### Worked example on crystals that contain gallium: Fermi velocity, density of states near the Fermi level and mean nearest-neighbour distance

For this exercise, the Fermi velocity, density of states near the Fermi level and mean nearest-neighbour distance of 9 crystals that contain gallium were calculated with PBEsol, using Quantum ESPRESSO, and collected in the table below. The mean atomic mass needed no calculation of the kind described above, since it followed from the formula alone.

```
crystal            mean Fermi velocity (×10⁵ m/s)  DOS within 0.2 eV of the Fermi level (states/eV per atom)  mean nearest-neighbour distance (Å)  mean atomic mass (u)
ZnGaAgPt (F-43m)                           10.173                                                       0.32                                2.697                   110
GaCdCu (Pmmm)                              10.475                                                       0.31                                2.552                    82
Sr3Ga (Fm-3m)                               3.388                                                       0.81                                3.599                    83
CsGaSeO (Pmm2)                              3.423                                                       0.21                                2.284                    74
MnGaPt2 (Heusler)                           6.113                                                       0.51                                2.655                   129
Ga2PN (P-3m1)                               9.370                                                       0.32                                2.279                    46
GaSiPbH (P3m1)                              6.400                                                       0.15                                2.091                    77
GaPd (CsCl type)                            8.905                                                       0.33                                2.653                    88
Ti2GaRh (Pmmm)                              2.871                                                       1.01                                2.704                    67
```

The table showed a tendency for the mean nearest-neighbour distance to be larger in crystals whose density of states near the Fermi level was higher. For Ga2PN compared with GaCdCu, the tendency was reversed. The density of states near the Fermi level was 0.32 states/eV per atom against 0.31 states/eV per atom, while the mean nearest-neighbour distance was 2.279 Å against 2.552 Å, so Ga2PN had the higher density of states near the Fermi level and still the smaller mean nearest-neighbour distance. The density of states near the Fermi level was highest for Ti2GaRh and lowest for GaSiPbH, with values of 1.01 states/eV per atom and 0.15 states/eV per atom.